### Density of states near the Fermi level and maximum atomic spin moment of crystals that contain vanadium

We calculated the density of states near the Fermi level and maximum atomic spin moment of 10 crystals that contain vanadium with PBE, using Quantum ESPRESSO 7.5, and collect the values below. Structures used here come from earlier relaxations with PBEsol. The mean atomic mass is not a result of the calculations. It follows directly from the formula.

```
crystal,structure,DOS within 0.2 eV of the Fermi level (states/eV per atom),max. spin moment of an atom (μB),mean atomic mass (u)
ZrVTe8,P422,0.372,0.675,116.30
Li4VO4,I-4,0.461,0.679,15.86
VO2,P4_2/mnm,0.489,0.818,27.65
Zr2VMo2N5,R3m,0.519,0.552,49.53
VCoAs2,Pmn2_1,0.548,0.954,64.93
HfVO4,I-4m2,0.551,0.838,48.90
VPt4Si3,Pm,0.571,1.523,114.44
VCrAs2,P-3m1,0.658,2.360,63.20
VMnAsP,P3m1,0.691,1.836,52.94
MgVAs,Fmm2,0.957,0.931,50.06
```

- The table shows a tendency for the maximum atomic spin moment to rise along with the density of states near the Fermi level.
- Zr2VMo2N5 and Li4VO4 go against this tendency. Zr2VMo2N5 has the higher density of states near the Fermi level (0.519 states/eV per atom against 0.461 states/eV per atom), yet its maximum atomic spin moment, 0.552 μB, is smaller than that of Li4VO4, 0.679 μB.
- The density of states near the Fermi level is highest for MgVAs at 0.957 states/eV per atom and lowest for ZrVTe8 at 0.372 states/eV per atom.
- The mean density of states near the Fermi level is 0.714 states/eV per atom for the 4 crystals that contain arsenic and 0.494 states/eV per atom for the remaining ones.